# Calculated density and volume per atom of crystals of space group R-3m

Calculations with r2SCAN in the unnamed plane-wave code gave the density and volume per atom of 10 crystals of space group R-3m, which are listed here. No calculation is involved in the mean atomic mass, which is determined by the formula.

| crystal | density (g/cm³) | volume per atom (Å³) | mean atomic mass (u) |
|---|---|---|---|
| Nb2CN | 7.939 | 11.1 | 53 |
| Zr3NbC2N2 | 7.183 | 12.1 | 52 |
| MgGa3Ni4 | 7.928 | 12.3 | 59 |
| CaZrN2 | 4.982 | 13.3 | 40 |
| Nb2C | 7.700 | 14.2 | 66 |
| TaW6Mo | 17.818 | 16.1 | 172 |
| Mg2ZnCd4S7 | 4.934 | 18.9 | 56 |
| NaAu4Sb2 | 10.958 | 22.8 | 151 |
| KCd4P3 | 4.921 | 24.5 | 73 |
| CsLaS2 | 4.237 | 32.9 | 84 |

The largest volume per atom in the table belongs to CsLaS2, at 32.9 Å³. The smallest volume per atom belongs to Nb2CN, at 11.1 Å³. The volume per atom is mostly larger where the mean atomic mass is higher, though not in every case. The tendency does not hold for TaW6Mo and KCd4P3. Although TaW6Mo has the higher mean atomic mass, 172 u compared with 73 u, its volume per atom of 16.1 Å³ is smaller than the 24.5 Å³ of KCd4P3. Averaged over the 3 crystals that contain nitrogen, the volume per atom is 12.2 Å³, against 20.2 Å³ for the rest.